# Formation energy, mean nearest-neighbour distance and minimum direct gap of crystals of space group R-3c that contain oxygen

I calculated the formation energy, mean nearest-neighbour distance and minimum direct gap of 10 crystals of space group R-3c that contain oxygen with PBEsol in Quantum ESPRESSO, and the table below lists the results. Unlike the other columns, the mean atomic mass is not computed but read off the formula.

```
crystal	mean atomic mass (u)	formation energy (eV/atom)	mean nearest-neighbour distance (Å)	minimum direct gap (eV)
PtPb4O6	102	-0.9108	2.1686	0.3
Bi2O3	93	-1.1986	2.2769	2.5
FeBO3	23	-1.8659	1.5092	0.8
NbCuO3	41	-1.9512	1.9620	0.4
Cr2O3	30	-2.0133	1.9564	1.4
Ba4ZrO6	67	-2.9212	2.3576	3.2
Sr4ZrO6	49	-3.0323	2.2665	3.7
Ca4ZrO6	32	-3.0974	2.1755	3.6
YScO3	36	-3.5661	2.0906	3.8
Sc2O3	28	-3.6269	2.0559	4.3
```

The minimum direct gap runs from 0.3 eV for PtPb4O6 up to 4.3 eV for Sc2O3. As a rough rule, a larger minimum direct gap comes with a lower formation energy in these crystals. Compare Bi2O3 and NbCuO3. The minimum direct gap of Bi2O3 is larger (2.5 eV against 0.4 eV), and still its formation energy is higher (-1.1986 eV/atom against -1.9512 eV/atom). In Ca4ZrO6 3.6 eV, Sr4ZrO6 3.7 eV, Ba4ZrO6 3.2 eV, where only one element changes down a group, the minimum direct gap does not move in one direction. I split the table: the 3 crystals that contain zirconium average 3.5 eV in minimum direct gap, the remaining ones 1.9 eV.